The volume per atom, band gap, longitudinal speed of sound and density given below for 7 crystals of three elements were obtained from PBE+D3 calculations performed with VASP 6.6.1.

```
crystal	structure	volume per atom (Å³)	band gap (eV)	longitudinal speed of sound (km/s)	density (g/cm³)
ZnSiN2	R-3m	8.613	2.3	8.301	5.9
ZnGeN2	R-3m	9.655	0.8	6.713	7.1
LaHS	P4/nmm	17.699	0.0	4.950	5.4
Zn2TeS	P-4m2	23.742	1.0	4.348	5.1
CsCaCl3	cubic perovskite	31.982	5.4	4.174	2.9
CsPbCl3	cubic perovskite	36.465	2.1	3.258	4.1
CsHgCl3	cubic perovskite	30.894	0.0	3.256	4.7
```

The longitudinal speed of sound ranges from 3.256 km/s for CsHgCl3 to 8.301 km/s for ZnSiN2. On the whole, the longitudinal speed of sound tends to be lower where the volume per atom is larger. The trend does not hold for CsCaCl3 and CsHgCl3. The volume per atom is larger for CsCaCl3 (31.982 Å³) than for CsHgCl3 (30.894 Å³), but the longitudinal speed of sound of CsCaCl3, 4.174 km/s, is higher than the 3.256 km/s of CsHgCl3. The mean longitudinal speed of sound is 6.454 km/s for the 3 crystals that contain zinc and 3.909 km/s for those that do not.